This table lists 10 crystals of space group Pmn2_1. For each one it gives the density of states near the Fermi level, formation energy and net spin moment per atom. All values were calculated with PBEsol in the unnamed code.

| crystal | DOS within 0.2 eV of the Fermi level (states/eV per atom) | formation energy (eV/atom) | net moment per atom (μB) |
|---|---|---|---|
| NbMnGa2 | 0.584 | −0.17 | 0.451 |
| MnCoTeC | 0.555 | 0.20 | 0.559 |
| FeSbTeC | 0.658 | 0.71 | 0.000 |
| FeIrTeC | 0.590 | 0.40 | 0.000 |
| FeCoB2 | 0.631 | −0.45 | 0.261 |
| MnFeP2 | 0.620 | −0.76 | 0.225 |
| ScVSn2 | 0.702 | −0.17 | 0.342 |
| MnFeB2 | 0.544 | −0.51 | 0.766 |
| MnCoSeC | 0.469 | 0.07 | 0.485 |
| FeRuCS | 0.685 | 0.19 | 0.157 |

NbMnGa2 and FeIrTeC have nearly equal densities of states near the Fermi level, 0.584 states/eV per atom and 0.590 states/eV per atom. Their net spin moments per atom differ clearly, 0.451 μB and 0.000 μB. Put the density of states near the Fermi level next to the net spin moment per atom. Mostly, when one goes up, the other goes down. The trend isn't perfect. Compare ScVSn2 with FeIrTeC. Density of states near the Fermi level: 0.702 states/eV per atom and 0.590 states/eV per atom. Net spin moment per atom: 0.342 μB and 0.000 μB. So ScVSn2 has the higher density of states near the Fermi level, but its net spin moment per atom is larger. Split the table. The 5 crystals that contain manganese have a mean net spin moment per atom of 0.497 μB. The others have 0.152 μB.